**Table of minimum direct gap and maximum zone-centre phonon frequency without LO shift for crystals of space group Fm-3m**

Listed here are 7 crystals of space group Fm-3m with their minimum direct gap and maximum zone-centre phonon frequency without LO shift, as calculated with PBEsol in VASP.

| crystal | minimum direct gap (eV) | max. phonon at Γ, no LO shift (cm⁻¹) |
|---|---|---|
| WMoO6 | 0.176 | 1033 |
| KLaHf2O6 | 2.852 | 882 |
| Ba2TaGaO6 | 3.942 | 789 |
| KSbF6 | 5.365 | 642 |
| CaPbF6 | 3.632 | 564 |
| Ba2TaBiS6 | 1.046 | 446 |
| Sr6BiAsN2 | 0.266 | 401 |

No crystal here exceeds the minimum direct gap of KSbF6, which is 5.365 eV, and none falls below that of WMoO6, which is 0.176 eV. Sorting the crystals by minimum direct gap brings no clear order into their maximum zone-centre phonon frequency without LO shift.